**Calculated formation energy and mean nearest-neighbour distance of crystals that contain antimony**

For 16 crystals that contain antimony, the table gives the formation energy and mean nearest-neighbour distance, as calculated with r2SCAN in VASP 6.6.1.

| crystal | structure | formation energy (eV/atom) | mean nearest-neighbour distance (Å) |
|---|---|---|---|
| Th5Sb3 | P6_3/mcm | -0.79 | 3.193 |
| GaIn3Sb4 | Pm-3m | 0.01 | 3.007 |
| Zr4GeSb7 | Pm | -0.64 | 2.944 |
| CaCuSb | P6_3/mmc | -0.79 | 2.804 |
| TaNbSb2 | Imm2 | -0.10 | 2.793 |
| AuSb4 | Ccce | 0.16 | 2.779 |
| Li2AgSb | Cmcm | -0.47 | 2.779 |
| Mo3Sb2 | R-3m | 0.11 | 2.758 |
| BaBe2Sb2 | I4/mmm | -0.44 | 2.755 |
| NiCuPdSb | Pmmm | -0.12 | 2.670 |
| Zr3TiCo4Sb4 | P-43m | -0.75 | 2.592 |
| In6Sb5N | P31m | -0.13 | 2.551 |
| AlSb2AsP2 | P3m1 | -0.07 | 2.505 |
| In4B2Sb3As3 | C2 | -0.02 | 2.354 |
| Ga4Sb2PN | R3m | -0.04 | 2.311 |
| GeSb2O6 | P-31m | -1.42 | 2.039 |

Th5Sb3 has the largest mean nearest-neighbour distance in the table, 3.193 Å, and GeSb2O6 the smallest, 2.039 Å. There is no clear relation between the mean nearest-neighbour distance and the formation energy of these crystals. The mean nearest-neighbour distance of CaCuSb, 2.804 Å, is close to that of Mo3Sb2, 2.758 Å. Their formation energies, -0.79 eV/atom and 0.11 eV/atom, are not.